This table holds the calculated volume per atom, formation energy and density of 16 crystals of space group Cmcm. The calculations were done in UPET 0.3.1 at the PET-OMAD-S level. The mean atomic mass in the table is not a calculated result. It follows directly from the formula.

```
crystal      volume per atom (Å³)  mean atomic mass (u)  formation energy (eV/atom)  density (g/cm³)
RhRu3                      13.334                   102                       0.018             12.6
Cu2AgSn                    15.286                    88                       0.019              9.6
WC                         11.164                    98                       0.341             14.6
NaY2CuS4                   20.917                    49                      -1.679              3.9
ScCu                       17.030                    54                      -0.239              5.3
SiGe2                      21.706                    58                       0.012              4.4
TiTa2                      17.167                   137                       0.054             13.2
Pb3SeS2                    26.637                   127                      -0.537              7.9
Ga2Tl2Te3Se                28.516                   126                      -0.374              7.4
CsAg2I3                    38.840                   122                      -0.780              5.2
KY2CuS4                    21.955                    51                      -1.729              3.9
KAuS                       26.937                    89                      -0.723              5.5
CaBi2                      29.774                   153                      -0.600              8.5
TiB                        10.396                    29                      -0.890              4.7
MgHfH3                      9.938                    41                      -0.242              6.9
Ti2Pd3                     15.024                    83                      -0.631              9.2
```

Looking at the formation energy column, the values range from -1.729 eV/atom for KY2CuS4 up to 0.341 eV/atom for WC. Crystals with a higher density mostly have a higher formation energy as well. This does not hold for Ti2Pd3 and SiGe2. The density of Ti2Pd3 is higher (9.2 g/cm³ against 4.4 g/cm³), but its formation energy of -0.631 eV/atom is lower than the 0.012 eV/atom of SiGe2. Compare CaBi2 with ScCu as well: with 8.5 g/cm³ against 5.3 g/cm³, CaBi2 has the higher density, but with -0.600 eV/atom against -0.239 eV/atom, its formation energy is lower. Splitting the table helps here: the 4 crystals that contain sulfur have an average formation energy of -1.167 eV/atom, the other crystals one of -0.276 eV/atom.